The table lists gap between filled and empty levels and maximum atomic spin moment for 11 point defects in crystals that contain oxygen, all calculated with HSEsol in VASP 6.6.1. All structures come from an earlier relaxation with PBE, a different method.

| crystal | crystal structure | defect | gap between filled and empty levels (eV) | max. spin moment of an atom (μB) |
|---|---|---|---|---|
| MgZnO2 | P3m1 | 4.17% N | 0.00 | 0.462 |
| GaInO3 | R3c | 25% Pb | 0.00 | 0.197 |
| LaLuSO2 | P3m1 | Sr-doped, +1.5% biaxial strain in the (0001) plane, cell of 35 atoms | 0.00 | 0.228 |
| BPO4 | I-4 | Si-doped, cell of 30 atoms | 0.57 | 0.202 |
| FeHO2 | Pnma | H interstitial, cell of 33 atoms | 0.68 | 4.180 |
| LiCoO2 | R-3m | F-doped, cell of 28 atoms | 0.99 | 0.371 |
| SrTi2PbO6 | Pmm2 | 16.7% N | 1.73 | 0.559 |
| SiGe3O8 | P2/m | 12.5% N | 2.35 | 0.607 |
| BiFeO3 | R3c | Fe-on-Bi antisite, cell of 30 atoms | 2.48 | 4.194 |
| SiO2 | P4_2/mnm | F interstitial, cell of 25 atoms | 3.43 | 0.600 |
| MgSiO3 | C2/m | Cu-doped, cell of 30 atoms | 3.93 | 0.709 |

A tendency is clear: where the gap between filled and empty levels is larger, the maximum atomic spin moment is mostly larger too. The F interstitial in SiO2 runs against this: its gap between filled and empty levels is larger than that of the H interstitial in FeHO2 (3.43 eV against 0.68 eV), yet its maximum atomic spin moment, 0.600 μB, is smaller than the 4.180 μB of the H interstitial in FeHO2. A mean gap between filled and empty levels of 3.24 eV belongs to the 3 crystals that contain silicon. For the remaining crystals it is 0.81 eV.